Calculated substitution energy, change in volume per atom, density of states near the Fermi level and distance to the site's neighbours of point defects in crystals that contain zirconium

We report calculated substitution energy, change in volume per atom, density of states near the Fermi level and distance to the site's neighbours for 12 point defects in crystals that contain zirconium. Calculations used PBEsol in VASP 6.6.1.

```
crystal    crystal structure                                                             defect  substitution energy (eV)  change in volume (%)  DOS within 0.4 eV of the Fermi level (states/eV per atom)  mean distance to neighbours (Å)
Zr3Ag                 P4/mmm  Pd-doped, −1% biaxial strain in the (001) plane, cell of 32 atoms                      -0.8                  -0.2                                                       1.24                           3.0454
ZrNb2CN2                Immm                                         Hf-doped, cell of 30 atoms                      -0.1                  -0.2                                                       0.40                           2.2229
ZrHfMo4                F-43m                                         Ta-doped, cell of 24 atoms                       0.5                  -0.8                                                       0.59                           3.1248
ZrHfCN                  P3m1                                         Ti-doped, cell of 36 atoms                       0.6                  -0.9                                                       0.32                           2.2422
Zr2CuSb3               P-4m2                                         Ge-doped, cell of 24 atoms                       0.7                  -1.2                                                       0.59                           2.7755
ZrHg3             Cu3Au type                                         Sn-doped, cell of 32 atoms                       1.1                   1.4                                                       0.64                           3.1744
Zr5Pb3              P6_3/mcm                                         Mg-doped, cell of 32 atoms                       1.4                  -0.4                                                       0.73                           3.0775
ZrCuSi2               P4/nmm                                         In-doped, cell of 32 atoms                       1.7                   1.9                                                       0.39                           2.5908
ZrTi2N3               I4/mmm                                         Na-doped, cell of 30 atoms                       2.8                   0.9                                                       0.35                           2.2723
ZrHf2TiN4               Pmmm                                         Cl-doped, cell of 32 atoms                       4.6                   3.3                                                       0.35                           2.4669
Zr2Hf2CN3                R3m                                         Bi-doped, cell of 32 atoms                       7.1                   2.1                                                       0.27                           2.4316
ZrWN2                  P-6m2                                         Bi-doped, cell of 32 atoms                       7.9                   2.4                                                       0.41                           2.2389
```

The change in volume per atom ranges from -1.2 % for Ge-doped Zr2CuSb3 to 3.3 % for Cl-doped ZrHf2TiN4. A higher substitution energy is mostly accompanied by a larger change in volume per atom. Compared with Pd-doped Zr3Ag, Ge-doped Zr2CuSb3 has a higher substitution energy (0.7 eV against -0.8 eV), while its change in volume per atom is smaller (-1.2 % against -0.2 %).